For 16 crystals that contain niobium, the density, volume per atom and formation energy given here were obtained from PBE calculations carried out with VASP.

```
crystal      structure  density (g/cm³)  volume per atom (Å³)  formation energy (eV/atom)
ScNbO4           I-4m2             4.10                  13.6                     −2.9956
NaScNb2O6       P4/mmm             4.60                  12.6                     −2.4581
NbGeO3            Amm2             5.23                  13.5                     −1.8346
KCaNbWO6         F-43m             5.88                  12.8                     −2.4721
Li2Nb2PbO7      I4/mmm             5.90                  12.2                     −2.3597
NbCrSiC         P4/mmm             5.93                  13.0                      0.2103
KNb2BiO6          Pmm2             6.42                  13.7                     −2.1402
LiZrNbCo          Pmm2             6.55                  15.8                      0.1629
YNbZnPd             Pm             7.68                  19.1                     −0.1875
ZrNbN2           P-3m1             7.70                  11.4                     −1.3772
Nb8C3N5           Pmmm             8.01                  11.0                     −0.8820
TaNbMo2P4         Imm2             8.04                  15.2                     −0.8075
Nb2Cu3Ag          R-3m             8.96                  15.0                      0.2639
ZrTa2Nb2WN6        P-6            10.74                  11.7                     −1.1064
Nb2WMo2           Fmm2            11.17                  16.7                     −0.0469
TaNb2WMo          Amm2            12.52                  17.1                     −0.0912
```

There is a general tendency for the formation energy to be higher in crystals whose density is higher. The tendency does not hold for every pair. ZrTa2Nb2WN6 has the higher density (10.74 g/cm³ against 5.93 g/cm³ for NbCrSiC), yet its formation energy of −1.1064 eV/atom is lower than that of NbCrSiC, at 0.2103 eV/atom. A further exception concerns TaNbMo2P4 and LiZrNbCo: TaNbMo2P4 has the higher density of the two, 8.04 g/cm³ against 6.55 g/cm³, yet its formation energy is lower than that of LiZrNbCo, with −0.8075 eV/atom compared with 0.1629 eV/atom. The density is highest for TaNb2WMo, at 12.52 g/cm³, and lowest for ScNbO4, at 4.10 g/cm³. Among the 3 crystals that contain molybdenum, the density averages 10.58 g/cm³, whereas the others give a mean of 6.75 g/cm³.